# Table of longitudinal speed of sound, bulk modulus and minimum direct gap: crystals of three elements

This memo covers 7 crystals of three elements. Their longitudinal speed of sound, bulk modulus and minimum direct gap were calculated with the unnamed code using HSE06, and the results are tabulated below.

```
crystal  structure  longitudinal speed of sound (km/s)  bulk modulus (GPa)  minimum direct gap (eV)
In3BN4       P-43m                                6.60               182.7                    1.397
Ga2SiS       I-42d                                5.64                67.7                    2.184
AlGaSe5        I-4                                3.29                20.4                    2.479
CdSnO3         R3c                                6.18               177.9                    2.499
Ba4CaO5       I4/m                                4.80                76.8                    3.521
SrNiF6        R-3m                                4.40                55.9                    4.104
YTaO4       Cmc2_1                                5.56               115.8                    5.489
```

The longitudinal speed of sound ranges from 3.29 km/s for AlGaSe5 to 6.60 km/s for In3BN4. A higher longitudinal speed of sound tends to go with a higher bulk modulus, although not in every case. Ga2SiS and Ba4CaO5 are an exception: the longitudinal speed of sound of Ga2SiS is higher (5.64 km/s against 4.80 km/s), but its bulk modulus of 67.7 GPa is lower than that of Ba4CaO5 (76.8 GPa).